### Density and mean nearest-neighbour distance of crystals of space group Pnma

We calculated the density and mean nearest-neighbour distance of 12 crystals of space group Pnma with AM05, using VASP 6.6.1. The results are shown in the table below. The mean atomic mass is not a result of the calculations. It follows directly from the chemical formula.

```
crystal  mean atomic mass (u)  density (g/cm³)  mean nearest-neighbour distance (Å)
PtSi                    111.6            12.54                                2.421
RhGe                     87.8             9.87                                2.457
HfCdO3                   67.8             9.14                                2.114
NiGe                     65.7             8.33                                2.325
CdSnO3                   55.8             7.58                                2.110
CdSeO3                   47.9             6.71                                2.082
BiSI                    122.6             6.15                                2.798
NiSi                     43.4             6.15                                2.264
BaO2                     56.4             5.72                                1.800
Sc2Se3                   65.4             5.31                                2.727
SnS                      75.4             5.29                                2.628
CsSnBr3                  98.3             4.27                                3.056
```

Of all the crystals in the table, CsSnBr3 has the largest mean nearest-neighbour distance, at 3.056 Å, and BaO2 has the smallest mean nearest-neighbour distance, at 1.800 Å. There is a tendency in the table: where the mean nearest-neighbour distance is larger, the mean atomic mass is usually higher as well. It is a tendency, not a strict law, so some crystals may not follow it. We can see an exception when we compare NiSi with BaO2. NiSi has the larger mean nearest-neighbour distance (2.264 Å against 1.800 Å), and yet its mean atomic mass of 43.4 u is lower than the 56.4 u of BaO2.